With VASP 6.6.1, the elastic constant C44, elastic constant C13 and volume per atom were computed at the PBEsol level for 14 crystals of space group R-3m that contain silicon, which are collected in the following table.

| crystal | C44 (GPa) | C13 (GPa) | volume per atom (Å³) |
|---|---|---|---|
| Si5SnN8 | 196.67 | 102 | 9.10 |
| HfSi5N8 | 180.36 | 120 | 9.16 |
| ZrSi5N8 | 171.59 | 120 | 9.23 |
| Si5PbN8 | 178.35 | 101 | 9.41 |
| SiGe5N8 | 156.33 | 83 | 9.66 |
| Zr3Si3N8 | 72.15 | 148 | 10.84 |
| TaNiSi4 | 100.90 | 106 | 14.64 |
| HfNiSi4 | 94.37 | 86 | 15.24 |
| HfNbSi2 | 112.90 | 126 | 17.50 |
| MgAl3Si8 | 39.87 | 40 | 17.66 |
| ZrNbSi2 | 108.70 | 122 | 17.72 |
| ZrTaSi2 | 111.76 | 126 | 17.76 |
| Si3Ge | 52.99 | 41 | 20.75 |
| Si3Sn | 39.44 | 38 | 23.29 |

A tendency is seen for the elastic constant C44 to be lower where the volume per atom is larger. One deviation is found for ZrTaSi2 and Zr3Si3N8. The volume per atom is 17.76 Å³ for ZrTaSi2 and 10.84 Å³ for Zr3Si3N8, while the elastic constant C44 is 111.76 GPa and 72.15 GPa, so the elastic constant C44 of ZrTaSi2 is higher despite its larger volume per atom. Another exception is given by HfNbSi2 and TaNiSi4. Although the volume per atom of HfNbSi2 is larger than that of TaNiSi4 (17.50 Å³ against 14.64 Å³), the elastic constant C44 of HfNbSi2 is higher (112.90 GPa against 100.90 GPa). The volume per atom of HfNbSi2 is 17.50 Å³ and that of MgAl3Si8 is 17.66 Å³, so the two are close in this respect. Their elastic constant C44, however, is 112.90 GPa and 39.87 GPa respectively. Of the crystals listed, 6 contain nitrogen. Their mean volume per atom is 9.57 Å³, against 18.07 Å³ for the remaining entries. The volume per atom ranges from 9.10 Å³ for Si5SnN8 to 23.29 Å³ for Si3Sn.